Calculations with LDA in VASP gave the ionisation energy, electron affinity and minimum direct gap listed here. The table holds 12 sheets that contain tellurium. Before these calculations, the structures had been relaxed with r2SCAN+D3(BJ).

| crystal | form | ionisation energy (eV) | electron affinity (eV) | minimum direct gap (eV) |
|---|---|---|---|---|
| Mo2TeS3 | single layer | 5.63 | 4.204 | 1.518 |
| SiSbTe3 | single layer | 5.22 | 4.210 | 1.379 |
| Ga4TeSe3 | 2 layers | 5.38 | 4.248 | 1.189 |
| MoTe4Br | 2 layers | 5.17 | 4.255 | 0.913 |
| ThTe2I2 | single layer | 5.68 | 4.270 | 1.433 |
| In2TeSe | 2 layers | 5.32 | 4.356 | 0.966 |
| GeBiTe3 | 2 layers | 5.26 | 4.653 | 0.855 |
| Bi3SbTe6 | single layer | 5.46 | 4.682 | 1.082 |
| Bi4Sb2Te9 | single layer | 5.38 | 4.693 | 1.003 |
| BiSbTe3 | 2 layers | 5.16 | 4.698 | 0.499 |
| ThTe3 | 2 layers | 5.71 | 5.123 | 0.698 |
| Sn3TeSe8 | single layer | 5.82 | 5.474 | 0.912 |

Compare minimum direct gap and electron affinity. In most cases, the crystal with the larger minimum direct gap has the smaller electron affinity. Bi3SbTe6 and MoTe4Br are one exception. The minimum direct gap of Bi3SbTe6 is larger (1.082 eV against 0.913 eV). But its electron affinity is larger (4.682 eV against 4.255 eV). Compare also ThTe2I2 with Ga4TeSe3. The minimum direct gap is larger for ThTe2I2 (1.433 eV) than for Ga4TeSe3 (1.189 eV). The electron affinity of ThTe2I2 (4.270 eV) is nevertheless larger than that of Ga4TeSe3 (4.248 eV). MoTe4Br and Sn3TeSe8 have nearly the same minimum direct gap: 0.913 eV and 0.912 eV. Their electron affinity differs clearly: 4.255 eV against 5.474 eV. The largest minimum direct gap in the table belongs to Mo2TeS3. The smallest belongs to BiSbTe3. The mean minimum direct gap is 0.860 eV for the 4 crystals that contain bismuth, and 1.126 eV for the others.